**Data: substitution energy and density of states near the Fermi level of barium-doped crystals**

Below are substitution energy and density of states near the Fermi level for 14 barium-doped crystals. The values were computed with r2SCAN, using VASP.

| crystal | crystal structure | defect | substitution energy (eV) | DOS within 0.4 eV of the Fermi level (states/eV per atom) |
|---|---|---|---|---|
| Ac3In | P6_3/mmc | Ba-doped, cell of 24 atoms | 0.09 | 1.1 |
| Rb | bcc | Ba-doped, cell of 32 atoms | 0.57 | 0.9 |
| SrCd | CsCl type | Ba-doped, cell of 32 atoms | 0.03 | 0.7 |
| LaRu2P2 | I4/mmm | Ba-doped, cell of 25 atoms | 0.92 | 0.5 |
| SrGa2 | P6/mmm | Ba-doped, cell of 24 atoms | 0.14 | 0.4 |
| SrAg2Si2 | I4/mmm | Ba-doped, cell of 25 atoms | 0.28 | 0.3 |
| ThOs2B2 | Fddd | Ba-doped, cell of 30 atoms | 2.02 | 0.3 |
| CsAgF3 | I4/mcm | Ba-doped, cell of 30 atoms | −4.26 | 0.3 |
| SrSi2 | I4_1/amd | Ba-doped, cell of 30 atoms | 0.17 | 0.3 |
| SrAl4 | I4/mmm | Ba-doped, cell of 25 atoms | −0.06 | 0.3 |
| AcN | wurtzite | Ba-doped, cell of 36 atoms | 2.02 | 0.2 |
| Sr2TiFeO6 | Fm-3m | Ba-doped, cell of 40 atoms | 0.36 | 0.2 |
| YP | rock salt | Ba-doped, cell of 32 atoms | 3.03 | 0.1 |
| CsRbSb2O6 | Fm-3m | Ba-doped, cell of 40 atoms | −5.06 | 0.0 |

The substitution energy of Ba-doped YP, 3.03 eV, is the highest in the table. That of Ba-doped CsRbSb2O6, −5.06 eV, is the lowest. In this table, substitution energy does not follow density of states near the Fermi level in any clear way. Charge state: neutral. Reference for atoms added or removed: the pure elements.